Below are the maximum atomic spin moment, density of states near the Fermi level and distance to the site's neighbours of 14 point defects in crystals that contain iron. They were calculated with the unnamed code, using PBEsol.

| crystal | crystal structure | defect | max. spin moment of an atom (μB) | DOS within 0.4 eV of the Fermi level (states/eV per atom) | mean distance to neighbours (Å) |
|---|---|---|---|---|---|
| Ba2NbFeO6 | P4/mmm | Pb-doped, cell of 30 atoms | 3.2 | 0.234 | 2.870 |
| Fe2CoPd | P4/mmm | Ga-doped, cell of 32 atoms | 2.8 | 0.816 | 2.645 |
| Fe2Ni3Pt3 | Pmm2 | 16.7% Pd | 3.0 | 0.907 | 2.637 |
| Fe4Ni7Pt5 | P-4m2 | 20% Ag | 3.0 | 0.933 | 2.598 |
| NaFe4Sb12 | Im-3 | Mn-doped, cell of 34 atoms | 2.5 | 0.693 | 2.598 |
| FeNi3 | Cu3Au type | 11.1% Ti | 2.9 | 0.863 | 2.500 |
| Fe3Co4Ni5 | Amm2 | Ru-doped, cell of 24 atoms | 2.7 | 0.986 | 2.499 |
| MnFeCo2Ni4 | Pmm2 | 12.5% Cu | 3.0 | 0.975 | 2.487 |
| FeNi | C2 | 16.7% Co | 2.6 | 1.016 | 2.475 |
| FeCoB | Fmmm | Cu-doped, cell of 36 atoms | 1.8 | 0.867 | 2.462 |
| FeCo2NiB2 | Cm | Cr-doped, cell of 36 atoms | 1.9 | 1.030 | 2.448 |
| Fe11Si5 | Pm-3m | Ge-doped, cell of 32 atoms | 2.6 | 0.792 | 2.438 |
| Fe2B | I4/mcm | 6.25% Ga | 1.8 | 0.860 | 2.271 |
| LaFeO3 | Pnma | N-doped, cell of 40 atoms | 2.5 | 0.518 | 1.832 |

Crystals with a larger distance to the site's neighbours mostly had a larger maximum atomic spin moment as well. Mn-doped NaFe4Sb12 was an exception when compared with MnFeCo2Ni4 with 12.5% Cu. Its distance to the site's neighbours was larger, 2.598 Å against 2.487 Å, and yet its maximum atomic spin moment was smaller, 2.5 μB against 3.0 μB. Pb-doped Ba2NbFeO6 had the largest distance to the site's neighbours in the table (2.870 Å), and N-doped LaFeO3 had the smallest distance to the site's neighbours (1.832 Å). The distance to the site's neighbours of MnFeCo2Ni4 with 12.5% Cu (2.487 Å) was close to that of Cu-doped FeCoB (2.462 Å). Their maximum atomic spin moment, however, was clearly different, at 3.0 μB and 1.8 μB.